We look at 7 films that contain fluorine in this table. The columns hold the net spin moment per atom and work function. Every value was calculated with Quantum ESPRESSO 7.5 using PBEsol.

| crystal | crystal structure | film | net moment per atom (μB) | work function (eV) |
|---|---|---|---|---|
| Li2CrF6(100) | P4_2/mnm | 4.6 Å | 0.222 | 7.544 |
| MgCoF4(010) | Cmmm | 13.2 Å | 0.500 | 5.229 |
| CsKRhF6(10-10) | – | 10 Å, Cs at the surface | 0.111 | 4.441 |
| AlFeF5(100) | Immm | 9.0 Å | 0.571 | 4.346 |
| CrF2(010) | P2_1/c | 9.3 Å | 1.333 | 4.289 |
| FeF2(001) | rutile | 7.1 Å | 1.333 | 4.152 |
| VF2(001) | rutile | 8.1 Å | 1.000 | 2.453 |

A rough rule holds in this set. A larger net spin moment per atom tends to come with a smaller work function. Treat it as a tendency only. The trend does not hold for every pair. Compare CrF2(010) with VF2(001). The net spin moment per atom of CrF2(010) is 1.333 μB, that of VF2(001) is 1.000 μB. But the work function of CrF2(010) is larger, at 4.289 eV against 2.453 eV.